Computed minimum optical phonon frequency and lattice parameter a of crystals of space group Cmmm that contain rhodium

The table lists minimum optical phonon frequency and lattice parameter a for 7 crystals of space group Cmmm that contain rhodium, calculated at the PET-OMAD-S level with UPET.

\begin{tabular}{lrr}
\hline
crystal & min. optical phonon at Γ (cm⁻¹) & a (Å) \\
\hline
Al3PtRh2 & 102.1 & 4.08 \\
Al3Rh2Ir & 120.4 & 4.21 \\
Zr3Cu2Rh & 33.8 & 4.49 \\
Cu3Rh & 89.0 & 5.18 \\
TiAl8CuRh2 & -35.1 & 5.40 \\
AuRh3 & 89.3 & 5.45 \\
RhIrO4 & 135.8 & 6.31 \\
\hline
\end{tabular}

The table gives no sign of a systematic relation between minimum optical phonon frequency and lattice parameter a. Averaged over the 3 crystals that contain aluminium, the lattice parameter a is 4.56 Å, compared with 5.36 Å for the rest. Where the phonon table shows a negative frequency, the frequency is imaginary. This indicates that the crystal is not stable in the listed structure.